The volume per atom, minimum direct gap and density shown for these 7 crystals that contain oxygen come from HISS+SOC calculations run in the unnamed code. The mean atomic mass is derived from the formula alone.

```
crystal           volume per atom (Å³)  mean atomic mass (u)  minimum direct gap (eV)  density (g/cm³)
PbO (rock salt)                  17.32                 111.6                     0.16           10.697
Ba2ZnWO6 (Fm-3m)                 13.22                  62.0                     5.42            7.789
Sr2ZnWO6 (I4/m)                  12.32                  52.0                     5.57            7.016
CdO (wurtzite)                   15.99                  64.2                     1.87            6.668
SrPtS2O (Cmcm)                   19.64                  72.6                     2.04            6.135
Ca2ZnWO6 (I4/m)                  11.61                  42.5                     5.49            6.085
BeO (wurtzite)                    6.76                  12.5                    10.99            3.072
```

The largest minimum direct gap is found for BeO and the smallest for PbO, with 10.99 eV and 0.16 eV. A larger minimum direct gap mostly goes with a lower mean atomic mass. Sr2ZnWO6 has a larger minimum direct gap than Ca2ZnWO6 (5.57 eV against 5.49 eV). Its mean atomic mass, at 52.0 u, is nevertheless higher than the 42.5 u of Ca2ZnWO6.